## Crystals of space group P3m1: volume per atom and Debye temperature

Calculations with PET-OMat-S in UPET 0.3.1 gave the volume per atom and Debye temperature of 17 crystals of space group P3m1, which are collected in the table.

| crystal | volume per atom (Å³) | elastic Debye temperature (K) |
|---|---|---|
| FeCo4Ni3 | 10.79 | 458.66 |
| Cd4Hg2Se5S | 29.58 | 172.29 |
| Ga3As2P | 22.81 | 342.18 |
| Ga2InSb3 | 32.23 | 210.90 |
| Cd6TeSeS4 | 28.34 | 195.25 |
| BeCd2Te3 | 31.61 | 181.10 |
| Ti2MoCN2 | 9.95 | 694.53 |
| Ga6SbP5 | 22.24 | 360.53 |
| Al3CuPt | 15.74 | 395.78 |
| CoNi2W2Si4 | 14.17 | 341.05 |
| Al3GaIn2As6 | 25.52 | 302.50 |
| NbMoCN | 10.90 | 676.70 |
| TiAl3Co | 15.88 | 484.83 |
| Mg2Zn2TeS3 | 23.97 | 286.84 |
| ZrHfTiN3 | 11.18 | 593.49 |
| TaRuCN | 10.75 | 307.07 |
| TaVN | 12.17 | 422.53 |

In general, the Debye temperature is lower where the volume per atom is larger. One departure from this concerns TiAl3Co and TaRuCN. Although the volume per atom of TiAl3Co is larger, at 15.88 Å³ against 10.75 Å³, its Debye temperature is higher, at 484.83 K against 307.07 K.